### Crystals of three elements: calculated bulk modulus, Poisson's ratio, Debye temperature and formation energy

In the table that follows, each of 12 crystals of three elements is listed with its bulk modulus, Poisson's ratio, Debye temperature and formation energy, as calculated in the unnamed plane-wave code with PBEsol.

| crystal | structure | bulk modulus (GPa) | Poisson's ratio | elastic Debye temperature (K) | formation energy (eV/atom) |
|---|---|---|---|---|---|
| CaCu2Sn2 | C2/m | 70.15 | 0.3063 | 265.68 | -0.36 |
| BeAgN | P2_1/c | 117.16 | 0.3471 | 372.85 | -0.20 |
| AgPdSn | I4/mmm | 120.45 | 0.3735 | 231.41 | -0.29 |
| ZrAlCu2 | Heusler | 142.39 | 0.3370 | 373.94 | -0.38 |
| TaAsP | C2/m | 162.61 | 0.2206 | 440.81 | -0.64 |
| ThFe2Si2 | I4/mmm | 168.21 | 0.2664 | 436.53 | -0.78 |
| Ni2CuSn | Pmmm | 170.83 | 0.3403 | 358.40 | -0.13 |
| YIn4N5 | I4/mmm | 172.29 | 0.2484 | 510.14 | -0.23 |
| NbGaO4 | P2/c | 204.51 | 0.3298 | 553.57 | -2.39 |
| FeRu2Pb | Heusler | 208.48 | 0.3392 | 328.11 | 0.41 |
| Al2InN3 | P-3m1 | 228.70 | 0.2250 | 782.00 | -0.72 |
| TaNbN2 | Pmm2 | 350.22 | 0.2181 | 680.40 | -1.34 |

If we order the crystals by Debye temperature, the formation energy mostly decreases along the list, so a higher Debye temperature tends to come with a lower formation energy. BeAgN and CaCu2Sn2 go against this tendency. BeAgN has the higher Debye temperature (372.85 K against 265.68 K), yet its formation energy is higher: -0.20 eV/atom against -0.36 eV/atom.

The same kind of reversal occurs for Ni2CuSn relative to AgPdSn. Here Ni2CuSn is the crystal with the higher Debye temperature, 358.40 K as opposed to 231.41 K, while its formation energy turns out to be higher than that of AgPdSn (-0.13 eV/atom against -0.29 eV/atom). Of all the crystals in the table, FeRu2Pb has the highest formation energy, 0.41 eV/atom, and NbGaO4 the lowest, -2.39 eV/atom.